For 17 crystals that contain lanthanum, we calculated the density of states near the Fermi level and maximum atomic spin moment with PBE in SIESTA 5.4.2, and the results are listed in the table.

```
crystal            structure  DOS within 0.2 eV of the Fermi level (states/eV per atom)  max. spin moment of an atom (μB)
LaCo5                 P6/mmm                                                      1.633                              1.48
LaFeTe3     cubic perovskite                                                      1.350                              2.60
La2FeMoPb2             P-4m2                                                      1.320                              2.57
La2FeMoGe2             P-4m2                                                      1.012                              2.53
LaFeSe3     cubic perovskite                                                      0.948                              2.70
RbLaRu2O6             P4/mmm                                                      0.700                              0.26
LaMn2Si2              I4/mmm                                                      0.619                              1.96
La2CoNiSe6               R-3                                                      0.589                              0.70
LaMnSbO               P4/nmm                                                      0.581                              3.66
LaVSO2                P4/mmm                                                      0.540                              1.54
LaFeSO2               P4/mmm                                                      0.531                              3.03
La2CrFeO6              Fm-3m                                                      0.468                              3.79
LaYCo4P4                C2/m                                                      0.452                              0.75
LaMnSi2                 Cmcm                                                      0.389                              1.96
Sr2LaIrO6                R-3                                                      0.375                              1.06
La2VCrO6              P4/mmm                                                      0.314                              2.57
La2MoN2O2              P-6m2                                                      0.222                              0.94
```

- If we sort the table by density of states near the Fermi level, LaCo5 comes out on top with 1.633 states/eV per atom and La2MoN2O2 at the bottom with 0.222 states/eV per atom.
- Knowing the density of states near the Fermi level of a crystal here tells you little about its maximum atomic spin moment.
- With 0.540 states/eV per atom and 0.531 states/eV per atom, LaVSO2 and LaFeSO2 are almost equal in density of states near the Fermi level, yet the maximum atomic spin moment is 1.54 μB for LaVSO2 and 3.03 μB for LaFeSO2.
- The mean density of states near the Fermi level is 0.466 states/eV per atom for the 8 crystals that contain oxygen and 0.924 states/eV per atom for all the others.